This table contains calculated values of the volume per atom, elastic constant C44, elastic constant C33 and longitudinal speed of sound for 11 crystals that contain bismuth. The calculations were made with PET-OMAD-S in UPET.

| crystal | structure | volume per atom (Å³) | C44 (GPa) | C33 (GPa) | longitudinal speed of sound (km/s) |
|---|---|---|---|---|---|
| Li7BiO6 | R3 | 9.827 | 61 | 149.35 | 6.08 |
| BiVO4 | P4/nbm | 12.472 | 57 | 210.28 | 5.15 |
| In2Pt8Bi | P4/mmm | 17.167 | 53 | 221.60 | 3.73 |
| MgHfBi2 | R-3m | 26.568 | 32 | 79.36 | 2.97 |
| CsBiS2 | R-3m | 29.569 | 27 | 71.43 | 3.48 |
| AgBiTe2 | R-3m | 28.153 | 26 | 58.69 | 2.97 |
| Ga3BiSbP | P3m1 | 26.469 | 22 | 101.50 | 3.74 |
| Mg3Bi2 | P-3m1 | 27.559 | 15 | 62.34 | 3.20 |
| AlInBi2 | P3m1 | 34.862 | 14 | 70.16 | 2.96 |
| NaBi | P4/mmm | 27.786 | 11 | 43.09 | 2.69 |
| CsMgBi | P4/nmm | 37.278 | 8 | 22.87 | 2.36 |

The elastic constant C33 ranges from 22.87 GPa for CsMgBi to 221.60 GPa for In2Pt8Bi. Where the longitudinal speed of sound is higher, the elastic constant C33 is usually higher too. This does not hold for Li7BiO6 and In2Pt8Bi. The longitudinal speed of sound of Li7BiO6 is higher, 6.08 km/s against 3.73 km/s, while its elastic constant C33 is lower, 149.35 GPa against 221.60 GPa.